## Films that contain gallium: band gap, ionisation energy and surface energy

Using CP2K with PBE, we calculated the band gap, ionisation energy and surface energy of 10 films that contain gallium. The table summarises these values.

| crystal | crystal structure | film | band gap (eV) | ionisation energy (eV) | surface energy (J/m²) |
|---|---|---|---|---|---|
| Al2GaInN4(100) | I-4 | 9.2 Å | 0.5 | 4.77 | 2.420 |
| ScAl2Ga3N6(10-10) | P31m | 9.8 Å | 2.2 | 5.91 | 1.865 |
| InGaZnO4(11-20) | R3m | 6.7 Å | 1.5 | 6.39 | 0.946 |
| AlGaInAs3(010) | Imm2 | 8.3 Å | 1.1 | 5.01 | 0.547 |
| Al2GaSb3(11-20) | P3m1 | 8.8 Å | 0.8 | 4.82 | 0.499 |
| Ga2SbAs(11-20) | R3m | 8.5 Å | 0.8 | 4.63 | 0.436 |
| AlGaIn2Sb4(010) | Cm | 11.4 Å | 0.6 | 4.65 | 0.397 |
| Ga2InAs2P(11-20) | P3m1 | 4.1 Å | 1.7 | 5.24 | 0.390 |
| GaInSbAs(11-20) | R3m | 4.4 Å | 1.2 | 5.01 | 0.344 |
| GaCuSe2(110) | I-42d | 10.0 Å | 0.8 | 5.15 | 0.326 |

ScAl2Ga3N6(10-10) has the largest band gap of the table, 2.2 eV. At the other end is Al2GaInN4(100), with 0.5 eV. Crystals with a larger band gap mostly have a higher ionisation energy as well, although this is a tendency rather than a strict rule. Not every pair follows this. Although Ga2SbAs(11-20) has a larger band gap than Al2GaInN4(100) (0.8 eV against 0.5 eV), its ionisation energy is lower (4.63 eV against 4.77 eV).